### Calculated volume per atom and density of states near the Fermi level for a set of crystals of two elements

VASP calculations with revTPSS give the volume per atom and density of states near the Fermi level of the 7 crystals of two elements listed here. The column of mean atomic mass follows directly from each formula.

| crystal | mean atomic mass (u) | volume per atom (Å³) | DOS within 0.2 eV of the Fermi level (states/eV per atom) |
|---|---|---|---|
| NiCu (R-3m) | 61 | 10.679 | 0.840 |
| FeS (NiAs type) | 44 | 11.996 | 0.884 |
| TaAl (Cmmm) | 104 | 16.390 | 0.367 |
| AlNi (CsCl type) | 43 | 11.699 | 0.412 |
| PtSi (CsCl type) | 112 | 14.083 | 0.309 |
| LuB6 (Pm-3m) | 34 | 9.239 | 0.112 |
| ZnAu (CsCl type) | 131 | 15.117 | 0.230 |

Mean atomic mass and volume per atom tend to increase together across the table. Counter to this, the volume per atom of NiCu (10.679 Å³) is smaller than that of FeS (11.996 Å³), although NiCu has the higher mean atomic mass (61 u against 44 u). Among these crystals, TaAl shows the largest volume per atom and LuB6 the smallest, with 16.390 Å³ and 9.239 Å³.